# Comparing films with (100) faces that contain molybdenum by mean nearest-neighbour distance and surface energy

Here are 7 films with (100) faces that contain molybdenum with their mean nearest-neighbour distance and surface energy. Every value comes from a PBEsol calculation run in VASP 6.6.1.

| crystal | crystal structure | film | mean nearest-neighbour distance (Å) | surface energy (J/m²) |
|---|---|---|---|---|
| NbMo(100) | Cmmm | 6.4 Å | 2.627 | 3.48 |
| TiMoC(100) | I-4m2 | 8.5 Å | 2.033 | 2.39 |
| WMo(100) | Cmmm | 9.4 Å | 2.642 | 3.93 |
| MoSi2(100) | I4/mmm | 8.0 Å | 2.545 | 2.94 |
| Ni3Mo(100) | Pmmn | 8.4 Å | 2.455 | 2.59 |
| W4Mo(100) | C2/m | 12.9 Å | 2.621 | 3.82 |
| TiMo5(100) | P2/m | 10.9 Å | 2.592 | 3.48 |

- Here mean nearest-neighbour distance and surface energy go hand in hand. Where the mean nearest-neighbour distance is larger, the surface energy is usually higher too.
- Compare NbMo(100) with W4Mo(100). NbMo(100) has a larger mean nearest-neighbour distance, 2.627 Å against 2.621 Å, and still its surface energy, at 3.48 J/m², is lower than that of W4Mo(100), at 3.82 J/m².
- Of all the crystals here, WMo(100) has the largest mean nearest-neighbour distance (2.642 Å) and TiMoC(100) the smallest (2.033 Å).